Calculations with PBE in the unnamed code provide the density, minimum direct gap and maximum zone-centre phonon frequency without LO shift of 10 crystals of space group R3c, which are given in the table below.

| crystal | density (g/cm³) | minimum direct gap (eV) | max. phonon at Γ, no LO shift (cm⁻¹) |
|---|---|---|---|
| ScBiO3 | 7.1 | 3.24 | 630 |
| NaTaS3 | 4.6 | 1.05 | 459 |
| YGaO3 | 5.8 | 3.56 | 629 |
| NaNbS3 | 3.2 | 1.05 | 447 |
| FeSbO3 | 5.6 | 0.96 | 616 |
| LiTaO3 | 7.2 | 3.82 | 883 |
| Ag3SbS3 | 5.4 | 1.52 | 323 |
| KTaS3 | 4.5 | 0.76 | 470 |
| AlGaO3 | 5.1 | 3.75 | 684 |
| ZnSnO3 | 6.6 | 1.10 | 642 |

The highest density is found for LiTaO3 and the lowest for NaNbS3. In general, a higher maximum zone-centre phonon frequency without LO shift goes together with a higher density. Not every pair follows this pattern. For KTaS3 the maximum zone-centre phonon frequency without LO shift is 470 cm⁻¹ and for Ag3SbS3 it is 323 cm⁻¹, so KTaS3 has the higher maximum zone-centre phonon frequency without LO shift, yet the density of KTaS3, 4.5 g/cm³, is lower than the 5.4 g/cm³ of Ag3SbS3. A mean density of 4.4 g/cm³ is found for the 4 crystals that contain sulfur, compared with 6.2 g/cm³ for the rest.